We calculated the electron affinity and surface energy of 20 films with (110) faces with PBE, running the calculations in VASP. The table gathers the results.

| crystal | crystal structure | film | electron affinity (eV) | surface energy (J/m²) |
|---|---|---|---|---|
| LiH(110) | rock salt | 7.0 Å | 1.2 | 0.73 |
| LiBiI4(110) | Imma | 6.3 Å | 4.1 | 0.06 |
| BN(110) | zinc blende | 9.0 Å | 4.3 | 2.78 |
| NbNO(110) | I4_1md | 9.7 Å | 4.6 | 1.30 |
| NbN(110) | I4_1md | 7.2 Å | 2.7 | 2.72 |
| Li3Sb(110) | Fm-3m | 13.9 Å | 2.8 | 0.53 |
| HgSe(110) | zinc blende | 15.5 Å | 5.2 | 0.14 |
| Cs2SnI4Br2(110) | Imm2 | 20.6 Å | 5.1 | 0.04 |
| InP(110) | zinc blende | 6.2 Å | 4.5 | 0.62 |
| InCuTe2(110) | I-42d | 4.5 Å | 3.9 | 0.24 |
| CdSiAs2(110) | I-42d | 8.5 Å | 4.3 | 0.50 |
| MgZnTe2(110) | Pmc2_1 | 7.8 Å | 3.4 | 0.23 |
| TiO2(110) | I4_1/amd | 6.7 Å | 4.4 | 1.19 |
| GaAs(110) | zinc blende | 12.2 Å | 4.0 | 0.57 |
| TlAs(110) | zinc blende | 11.2 Å | 4.6 | 0.30 |
| ZnHgO2(110) | Cmmm | 6.1 Å | 5.3 | 0.24 |
| SiSe2(110) | I-42d | 6.3 Å | 4.3 | 0.45 |
| NaS2(110) | I-42d | 3.4 Å | 2.9 | 0.20 |
| NaBr(110) | rock salt | 4.3 Å | 2.4 | 0.21 |
| ZnS(110) | zinc blende | 9.6 Å | 3.7 | 0.42 |

Knowing the surface energy of a crystal in this table tells you little about its electron affinity.